We calculate the product of resistivity and mean free path and density of states near the Fermi level of 10 crystals of two elements. We use PBE and run the calculations in FLEUR. The table below shows the results. The crystal structures come from an earlier relaxation with PBEsol. The mean atomic mass is not a calculated result. It follows from the formula alone.

```
crystal	resistivity × mean free path (×10⁻¹⁶ Ω m²)	DOS within 0.2 eV of the Fermi level (states/eV per atom)	mean atomic mass (u)
NbV (CsCl type)	3.60	1.79	71.92
RuMo (WC type)	5.84	0.89	98.51
InRh (CsCl type)	12.07	0.56	108.86
YS (rock salt)	9.72	0.44	60.48
LuS (rock salt)	9.18	0.41	103.52
NbC (rock salt)	7.04	0.36	52.46
TiRu (CsCl type)	14.37	0.26	74.47
ZrC (rock salt)	31.42	0.15	51.62
YSb (rock salt)	51.60	0.15	105.33
OsSi (CsCl type)	15.20	0.14	109.16
```

Crystals with a higher density of states near the Fermi level mostly have a smaller product of resistivity and mean free path. NbC has a density of states near the Fermi level of 0.36 states/eV per atom and a product of resistivity and mean free path of 7.04 ×10⁻¹⁶ Ω m². InRh has a higher density of states near the Fermi level, 0.56 states/eV per atom. Its product of resistivity and mean free path, 12.07 ×10⁻¹⁶ Ω m², is nonetheless larger. This pair goes against the trend. At the top of the product of resistivity and mean free path scale stands YSb, with 51.60 ×10⁻¹⁶ Ω m². At the bottom stands NbV, with 3.60 ×10⁻¹⁶ Ω m².